# Calculated mean nearest-neighbour distance and lattice parameter c for crystals of space group Cmmm that contain nitrogen

The table below lists the mean nearest-neighbour distance and lattice parameter c of 7 crystals of space group Cmmm that contain nitrogen, all calculated with PBEsol in CP2K.

```
crystal  mean nearest-neighbour distance (Å)  c (Å)
Zr3HfN4                                2.249   3.21
Nb4CN3                                 2.176   3.11
HfTa7N8                                2.174   3.09
HfNb7N8                                2.172   3.10
Ta4CN3                                 2.167   3.10
NbNF                                   2.046   2.98
V4CN3                                  2.023   2.89
```

On the whole, mean nearest-neighbour distance goes up with lattice parameter c: where the lattice parameter c is larger, the mean nearest-neighbour distance tends to be larger too. This does not hold for Ta4CN3 and HfTa7N8, though: the lattice parameter c of Ta4CN3 is larger (3.10 Å compared with 3.09 Å), yet its mean nearest-neighbour distance is smaller than that of HfTa7N8 (2.167 Å compared with 2.174 Å).